Ionisation energy, band gap, electron affinity and surface energy for a set of films that contain oxygen

We report calculated ionisation energy, band gap, electron affinity and surface energy for 12 films that contain oxygen. Calculations used optB88-vdW in CP2K.

```json
[
  {"crystal": "ZrTiO4(001)", "crystal structure": "P2_12_12", "film": "11.4 Å", "ionisation energy (eV)": 4.8, "band gap (eV)": 2.461, "electron affinity (eV)": 2.4, "surface energy (J/m²)": 2.583},
  {"crystal": "HfO2(001)", "crystal structure": "P2_1/c", "film": "10.3 Å", "ionisation energy (eV)": 7.3, "band gap (eV)": 3.724, "electron affinity (eV)": 3.6, "surface energy (J/m²)": 1.940},
  {"crystal": "ZnWO4(001)", "crystal structure": "P2/c", "film": "7.4 Å", "ionisation energy (eV)": 8.0, "band gap (eV)": 2.816, "electron affinity (eV)": 5.2, "surface energy (J/m²)": 1.347},
  {"crystal": "ZrO2(100)", "crystal structure": "P4_2/nmc", "film": "3.6 Å", "ionisation energy (eV)": 6.6, "band gap (eV)": 3.503, "electron affinity (eV)": 3.1, "surface energy (J/m²)": 1.200},
  {"crystal": "HfSnO4(100)", "crystal structure": "Cmmm", "film": "13.5 Å", "ionisation energy (eV)": 7.8, "band gap (eV)": 1.270, "electron affinity (eV)": 6.5, "surface energy (J/m²)": 1.142},
  {"crystal": "GeO2(0001)", "crystal structure": "P3_221", "film": "9.5 Å", "ionisation energy (eV)": 8.4, "band gap (eV)": 3.357, "electron affinity (eV)": 5.1, "surface energy (J/m²)": 1.076},
  {"crystal": "LaCO(010)", "crystal structure": "C2/m", "film": "7.9 Å", "ionisation energy (eV)": 4.8, "band gap (eV)": 2.983, "electron affinity (eV)": 1.8, "surface energy (J/m²)": 1.061},
  {"crystal": "Li2O(010)", "crystal structure": "Pnma", "film": "4.6 Å", "ionisation energy (eV)": 3.9, "band gap (eV)": 2.238, "electron affinity (eV)": 1.7, "surface energy (J/m²)": 0.972},
  {"crystal": "CdO(110)", "crystal structure": "zinc blende", "film": "9.1 Å", "ionisation energy (eV)": 5.9, "band gap (eV)": 0.518, "electron affinity (eV)": 5.4, "surface energy (J/m²)": 0.945},
  {"crystal": "Ta2O5(110)", "crystal structure": "Cmmm", "film": "14.9 Å", "ionisation energy (eV)": 6.6, "band gap (eV)": 2.337, "electron affinity (eV)": 4.3, "surface energy (J/m²)": 0.878},
  {"crystal": "TiO2(100)", "crystal structure": "I4_1/amd", "film": "3.8 Å", "ionisation energy (eV)": 7.7, "band gap (eV)": 2.594, "electron affinity (eV)": 5.1, "surface energy (J/m²)": 0.744},
  {"crystal": "LiNbO3(0001)", "crystal structure": "R-3", "film": "14.2 Å", "ionisation energy (eV)": 7.0, "band gap (eV)": 3.851, "electron affinity (eV)": 3.1, "surface energy (J/m²)": 0.529}
]
```

The surface energy ranges from 0.529 J/m² for LiNbO3(0001) to 2.583 J/m² for ZrTiO4(001). No correlation between surface energy and band gap can be identified from these values.